Calculated elastic constant C33 and mean nearest-neighbour distance across crystals of space group P-3m1

For 8 crystals of space group P-3m1, we calculated elastic constant C33 and mean nearest-neighbour distance with SevenNet-0 as implemented in SevenNet, and the results are collected below.

| crystal | C33 (GPa) | mean nearest-neighbour distance (Å) |
|---|---|---|
| Nb2Mn | 240 | 2.66 |
| TaNb2P3 | 193 | 2.53 |
| YSc2N3 | 328 | 2.31 |
| Zr2NbCN2 | 384 | 2.29 |
| Ti4W2CN | 348 | 2.28 |
| Ta2NbC3 | 424 | 2.23 |
| BaSr2Nb3O9 | 243 | 2.22 |
| ZrMo3N4 | 775 | 2.20 |

At one end of the mean nearest-neighbour distance range we find Nb2Mn with 2.66 Å, and at the other end ZrMo3N4 with 2.20 Å. There is a clear tendency in the table for a higher elastic constant C33 to come with a smaller mean nearest-neighbour distance. Look at Zr2NbCN2 and BaSr2Nb3O9 to see that the rule is not strict: Zr2NbCN2 has a higher elastic constant C33 (384 GPa against 243 GPa), but a larger mean nearest-neighbour distance (2.29 Å against 2.22 Å).